**Effective electron mass, lattice parameter a and density calculated for crystals of space group Pmm2 that contain sulfur**

For 6 crystals of space group Pmm2 that contain sulfur we have calculated the effective electron mass, lattice parameter a and density with WC, using SIESTA, and the results are collected in the following table. The mean atomic mass in the table is not a result of the calculations. It follows directly from the formula.

| crystal | electron mass (mₑ) | mean atomic mass (u) | a (Å) | density (g/cm³) |
|---|---|---|---|---|
| Ca2Zn2S3O | 0.27 | 40.39 | 3.5739 | 3.81 |
| Ca2Zn2SO3 | 0.29 | 36.37 | 3.2543 | 4.40 |
| Cd4TeS3 | 0.09 | 84.18 | 4.2510 | 5.17 |
| Mg3ZnSeS3 | 0.21 | 39.18 | 4.0037 | 2.85 |
| Zn4TeSe2S | 0.10 | 72.39 | 4.0506 | 5.14 |
| CaZnSO | 0.35 | 38.38 | 3.6077 | 3.80 |

The lattice parameter a spans a range from 3.2543 Å for Ca2Zn2SO3 up to 4.2510 Å for Cd4TeS3. Crystals with a larger effective electron mass tend to have a smaller lattice parameter a, though the rule is not without exceptions.

CaZnSO is an exception: its effective electron mass is larger than that of Ca2Zn2S3O (0.35 mₑ against 0.27 mₑ), yet its lattice parameter a is larger, 3.6077 Å against 3.5739 Å. It is useful to split the table. The 3 crystals that contain calcium average 3.4786 Å in lattice parameter a, while the others average 4.1018 Å.